Calculated shear modulus, longitudinal speed of sound and effective hole mass of crystals of space group P-3m1

This table gives the shear modulus, longitudinal speed of sound and effective hole mass of 10 crystals of space group P-3m1. The figures were calculated, using PBEsol within VASP 6.6.1. The mean atomic mass is simply read off from the formula of each crystal, not obtained from the calculations.

```
crystal    shear modulus (GPa)  longitudinal speed of sound (km/s)  mean atomic mass (u)  hole mass (mₑ)
Mg3AsP                    27.6                                5.74                 35.76           0.233
CaMg2SbAs                 31.4                                4.88                 57.07           0.238
Ca2MgSe3                  35.0                                5.06                 56.90           0.388
CaAl2C2                  112.4                                9.58                 23.61           0.467
Sr2MgS3                   33.5                                5.46                 49.29           0.481
Ba3SeS2                   24.8                                4.07                 92.51           0.541
LuScO3                    43.4                                5.50                 53.58           0.833
Gd2O3                     48.8                                4.92                 72.50           1.014
Li6I3N                    17.8                                3.76                 43.63           1.151
LaScAl2O6                 69.9                                7.57                 33.38           1.661
```

There is a tendency, rather than a strict rule, for a higher shear modulus to accompany a higher longitudinal speed of sound. One case running against this is Gd2O3, whose shear modulus (48.8 GPa) exceeds that of Mg3AsP (27.6 GPa) while its longitudinal speed of sound (4.92 km/s) is lower than that of Mg3AsP (5.74 km/s). The highest shear modulus in the table belongs to CaAl2C2, at 112.4 GPa, and the lowest to Li6I3N, at 17.8 GPa.